## Computed values for crystals that contain carbon: minimum optical phonon frequency and maximum zone-centre phonon frequency without LO shift

Below, the minimum optical phonon frequency and maximum zone-centre phonon frequency without LO shift of 9 crystals that contain carbon are shown. These values were obtained from Tersoff calculations in LAMMPS. The mean atomic mass is fixed by the formula. It is not obtained from the calculations.

```
crystal        min. optical phonon at Γ (cm⁻¹)  max. phonon at Γ, no LO shift (cm⁻¹)  mean atomic mass (u)
Si3C5 (P-43m)                              730                                  2154                  18.0
Si3C (P-4m2)                               332                                   870                  24.1
SiC (Pnnm)                                 323                                  1521                  20.0
SiC2 (P-3m1)                               270                                  2277                  17.4
Si3C (R3m)                                 235                                   881                  24.1
Si3C (P3m1)                                201                                   858                  24.1
SiC (P3m1)                                 194                                   990                  20.0
Si9C (Imm2)                                132                                   820                  26.5
Si9C (R3m)                                  93                                  1117                  26.5
```

The mean atomic mass and the minimum optical phonon frequency tend to move in opposite directions. A higher mean atomic mass is mostly found with a lower minimum optical phonon frequency. Si3C (P-4m2) is an exception. Its mean atomic mass is higher than that of SiC (P3m1) (24.1 u against 20.0 u). Yet its minimum optical phonon frequency, 332 cm⁻¹, is higher than that of SiC (P3m1), 194 cm⁻¹. The minimum optical phonon frequency ranges from 93 cm⁻¹ for Si9C (R3m) to 730 cm⁻¹ for Si3C5.